**A table of surface energy and mean nearest-neighbour distance for films that contain silicon**

We calculated the surface energy and mean nearest-neighbour distance of 18 films that contain silicon using PET-OMat-S as implemented in UPET. The table below collects the values.

```
crystal,crystal structure,film,surface energy (J/m²),mean nearest-neighbour distance (Å)
WSi2(101),I4/mmm,6.0 Å,2.134,2.564
CoMoSi(110),half-Heusler,3.9 Å,1.966,2.261
VSi2(0001),P6_222,4.2 Å,1.957,2.453
ZnSiN2(010),Pna2_1,9.4 Å,1.954,1.788
MgSiN2(100),Pna2_1,13.2 Å,1.869,1.799
ScNbSi4(110),F222,6.4 Å,1.825,2.480
NiIrSi2(100),Pmn2_1,3.4 Å,1.690,2.254
Co2NiSiGe(11-20),P3m1,5.7 Å,1.680,2.325
PdIrSi2(100),Pmn2_1,5.2 Å,1.672,2.373
TiPtSi2(010),Pmn2_1,11.2 Å,1.548,2.513
PdPtSi2(010),P2_1/m,7.2 Å,1.312,2.400
Pt2SiGe(100),Pmn2_1,5.4 Å,1.182,2.434
NiRuSi4(101),P4/mmm,9.5 Å,1.139,2.352
Si4C(110),C2/m,9.5 Å,1.003,2.114
HfSiS(100),P4/nmm,3.5 Å,0.987,2.479
CoPdSi2(001),P2_1,4.6 Å,0.883,2.344
Pd2SiGe(001),P2_1,21.4 Å,0.730,2.470
SrSi2(001),P4_332,9.7 Å,0.702,2.654
```

Across these crystals, the surface energy and the mean nearest-neighbour distance appeared to vary independently. At one end of the range was WSi2(101), with a surface energy of 2.134 J/m². At the other was SrSi2(001), with 0.702 J/m². CoMoSi(110) and ZnSiN2(010) had nearly the same surface energy, 1.966 J/m² and 1.954 J/m², but clearly different mean nearest-neighbour distances: 2.261 Å and 1.788 Å.